# Computed mean nearest-neighbour distance and band gap for films with (001) faces that contain iodine

The values in this table come from PBE calculations in GPAW and cover the mean nearest-neighbour distance and band gap of 11 films with (001) faces that contain iodine.

```
crystal,crystal structure,film,mean nearest-neighbour distance (Å),band gap (eV)
CsI(001),–,"8 Å, Cs at the surface",3.8227,4.0
KNa2I3(001),–,"11 Å, Na at the surface",3.3250,3.4
BaI2(001),Pnma,16.3 Å,3.4899,3.6
CsI3(001),Pnma,5.2 Å,3.1856,2.1
NaI(001),rock salt,12.8 Å,3.2089,3.7
KI(001),–,"8 Å, K at the surface",3.4625,3.8
RbI(001),–,"8 Å, Rb at the surface",3.6621,3.8
SrI2(001),Pnma,4.3 Å,3.1925,3.5
TlI(001),–,"8 Å, Tl at the surface",3.2190,3.0
Cs2KI3(001),–,"11 Å, Cs at the surface",3.5976,3.8
Rb2KI3(001),–,"11 Å, Rb at the surface",3.5937,3.9
```

Ranking the crystals by band gap and by mean nearest-neighbour distance gives broadly similar orders, with a larger band gap usually meaning a larger mean nearest-neighbour distance. NaI(001) departs from this tendency: its band gap is larger than that of KNa2I3(001) (3.7 eV against 3.4 eV), yet its mean nearest-neighbour distance is smaller (3.2089 Å against 3.3250 Å). CsI(001) has the largest band gap in the table, at 4.0 eV, and CsI3(001) the smallest, at 2.1 eV.